# Computed volume per atom and density across crystals that contain cerium

Listed are 11 crystals that contain cerium together with their volume per atom and density. The numbers come from calculations with SevenNet-l3i5, run in SevenNet 0.13.0. The mean atomic mass in the table is taken from the formula, not from the calculations.

| crystal | structure | volume per atom (Å³) | mean atomic mass (u) | density (g/cm³) |
|---|---|---|---|---|
| Ce2O3 | P-3m1 | 15.430 | 65.6 | 7.06 |
| CeIr2Si2 | I4/mmm | 17.029 | 116.1 | 11.33 |
| Ce4Fe2IrRuSi4 | I-42m | 19.179 | 89.8 | 7.78 |
| CeAl2PbO6 | R32 | 11.076 | 49.7 | 7.45 |
| CeFeSi | P4/nmm | 18.340 | 74.7 | 6.76 |
| Ce2SO2 | P-3m1 | 18.412 | 68.9 | 6.21 |
| CeAl2Ni | Cmcm | 18.551 | 63.2 | 5.66 |
| CeCu2SiGe | I4mm | 16.923 | 73.6 | 7.22 |
| LaCeTa2Te2 | P4mm | 29.616 | 149.4 | 8.37 |
| LaCeTa2Se2 | P4mm | 26.099 | 133.1 | 8.47 |
| Ce2FeRuSi2 | P-4m2 | 19.050 | 82.2 | 7.17 |

As a rough rule in this set, the higher the density, the higher the mean atomic mass, with some pairs breaking the pattern. There are exceptions, CeAl2PbO6 among them. Its density (7.45 g/cm³) is higher than that of CeFeSi (6.76 g/cm³), while its mean atomic mass (49.7 u) is lower than that of CeFeSi (74.7 u). Why is CeFeSi less dense than CeAl2PbO6 despite its heavier atoms? Its atoms occupy more space, 18.340 Å³ compared with 11.076 Å³, and density is just mean atomic mass over volume per atom. Of all entries, CeIr2Si2 has the highest density (11.33 g/cm³) and CeAl2Ni has the lowest density (5.66 g/cm³).